**Effective hole mass and mean nearest-neighbour distance in a set of crystals that contain copper**

For 6 crystals that contain copper, the effective hole mass and mean nearest-neighbour distance were calculated with vdW-DF-C09, using SIESTA, and the results are collected in the following table.

| crystal | hole mass (mₑ) | mean nearest-neighbour distance (Å) |
|---|---|---|
| CuBiO2 (Immm) | 1.4 | 1.934 |
| Al2Cu2SeS3 (C2) | 0.6 | 2.297 |
| Al2CuPSe2 (I-4m2) | 0.5 | 2.401 |
| Al4Cu2AsPSe4 (C222) | 0.4 | 2.409 |
| Al2CuAsSe2 (I-4m2) | 0.3 | 2.438 |
| Ga2Cu2SeS3 (C2) | 0.3 | 2.303 |

The effective hole mass and the mean nearest-neighbour distance tend to move in opposite directions: where the effective hole mass is larger, the mean nearest-neighbour distance is usually smaller. An exception is Al4Cu2AsPSe4. Its effective hole mass of 0.4 mₑ exceeds the 0.3 mₑ of Ga2Cu2SeS3, but its mean nearest-neighbour distance, 2.409 Å, is larger than that of Ga2Cu2SeS3, 2.303 Å.